## Data on crystals of space group Amm2 that contain sulfur: mean nearest-neighbour distance, lattice parameter c, formation energy and band gap

Calculations with PBE+D3 in CP2K 2026.2 gave the mean nearest-neighbour distance, lattice parameter c, formation energy and band gap listed here for 7 crystals of space group Amm2 that contain sulfur.

| crystal | mean nearest-neighbour distance (Å) | c (Å) | formation energy (eV/atom) | band gap (eV) |
|---|---|---|---|---|
| CuBiS2 | 2.50 | 12.19 | -0.20 | 0.00 |
| CuSbS2 | 2.47 | 11.95 | -0.11 | 0.00 |
| Cd4SeS3 | 2.56 | 11.91 | -0.69 | 0.81 |
| ZnCd3SeS3 | 2.46 | 11.70 | -0.73 | 1.04 |
| Zn2Cd2SeS3 | 2.42 | 11.54 | -0.77 | 1.01 |
| CuPS2 | 2.36 | 11.33 | 0.08 | 0.00 |
| Zn3CdSeS3 | 2.39 | 11.19 | -0.80 | 1.06 |

Where the band gap is larger, the formation energy is mostly lower. Compare ZnCd3SeS3 and Zn2Cd2SeS3: the band gap is 1.04 eV for ZnCd3SeS3 and 1.01 eV for Zn2Cd2SeS3, while the formation energy is -0.73 eV/atom and -0.77 eV/atom. So the crystal with the larger band gap here has the higher formation energy.